## Calculated change in volume per atom, substitution energy and distance to the site's neighbours for point defects in crystals that contain copper

The table lists the change in volume per atom, substitution energy and distance to the site's neighbours of 11 point defects in crystals that contain copper, calculated with PBE in VASP 6.6.1.

| crystal | crystal structure | defect | change in volume (%) | substitution energy (eV) | mean distance to neighbours (Å) |
|---|---|---|---|---|---|
| Al2Cu | I4/mcm | Cd-doped, cell of 24 atoms | 1.78 | 0.691 | 3.0080 |
| TaAl5CuW | P4/mmm | Zn-doped, cell of 32 atoms | 0.27 | −0.540 | 2.7856 |
| ScCu2 | I4/mmm | Li-doped, cell of 27 atoms | 0.69 | 0.510 | 2.7648 |
| Al5CuWMo | P4/mmm | Ni-doped, cell of 32 atoms | −0.28 | 0.120 | 2.6970 |
| Ga2CuAgSe4 | I-4 | Cd-doped, cell of 32 atoms | 1.75 | 0.125 | 2.6872 |
| Cu | fcc | Li-doped, cell of 27 atoms | 0.05 | −0.197 | 2.5706 |
| CaCuO2 | P4/mmm | Y-doped, cell of 32 atoms | 0.27 | −2.218 | 2.4302 |
| Cr2CuSe4 | spinel | Fe-doped, cell of 28 atoms | 0.94 | 0.567 | 2.3915 |
| Cu3AuSO | R3m | Se-doped, cell of 24 atoms | 2.12 | 0.464 | 2.2938 |
| ScGaCu2O4 | P-3m1 | Sn-doped, cell of 32 atoms | 2.23 | 6.521 | 2.1539 |
| GaInCu2O4 | P-3m1 | Mg-doped, cell of 32 atoms | 0.64 | −1.510 | 2.1535 |

For most crystals, the larger the change in volume per atom, the higher the substitution energy. The trend does not always hold. Mg-doped GaInCu2O4 has a larger change in volume per atom than Ni-doped Al5CuWMo (0.64 % against −0.28 %), yet its substitution energy is lower: −1.510 eV compared with 0.120 eV. Cd-doped Ga2CuAgSe4 and Li-doped ScCu2 also run against the trend. The change in volume per atom of Cd-doped Ga2CuAgSe4 is larger (1.75 % against 0.69 %), but the substitution energy of Cd-doped Ga2CuAgSe4, 0.125 eV, is lower than the 0.510 eV found for Li-doped ScCu2. Sn-doped ScGaCu2O4 has the largest change in volume per atom in the table (2.23 %), and Ni-doped Al5CuWMo has the smallest change in volume per atom (−0.28 %). Crystals that contain gallium, 3 in number, average 1.54 % in change in volume per atom, compared with 0.73 % for the rest. Only neutral defects are considered, and the reference for exchanged atoms is the pure elements.